## Films that contain lanthanum: surface energy and mean nearest-neighbour distance

The following table contains calculated values of the surface energy and mean nearest-neighbour distance for 8 films that contain lanthanum. The calculations were carried out in MACE with MACE-MPA-0.

| crystal | crystal structure | film | surface energy (J/m²) | mean nearest-neighbour distance (Å) |
|---|---|---|---|---|
| LaHg(110) | CsCl type | 13.8 Å | 0.636 | 3.36 |
| LaYSb2(11-20) | R-3m | 6.8 Å | 0.985 | 3.09 |
| LaAs(001) | rock salt | 12.2 Å | 0.572 | 3.04 |
| LaScSi(100) | I4/mmm | 6.5 Å | 1.014 | 2.90 |
| LaZnPd2(10-10) | P6_3/mmc | 11.4 Å | 1.241 | 2.72 |
| LaPt2SiGe(100) | P4/nmm | 4.4 Å | 1.023 | 2.59 |
| LaO(110) | rock salt | 9.0 Å | 1.202 | 2.41 |
| LaYO3(11-20) | P3m1 | 7.6 Å | 1.060 | 2.24 |

- A higher surface energy tends to go with a smaller mean nearest-neighbour distance in this table.
- LaZnPd2(10-10) and LaYO3(11-20) run against this tendency. Although LaZnPd2(10-10) has the higher surface energy (1.241 J/m², compared with 1.060 J/m² for LaYO3(11-20)), its mean nearest-neighbour distance of 2.72 Å is larger than the 2.24 Å of LaYO3(11-20).
- The surface energy ranges from 0.572 J/m² for LaAs(001) to 1.241 J/m² for LaZnPd2(10-10).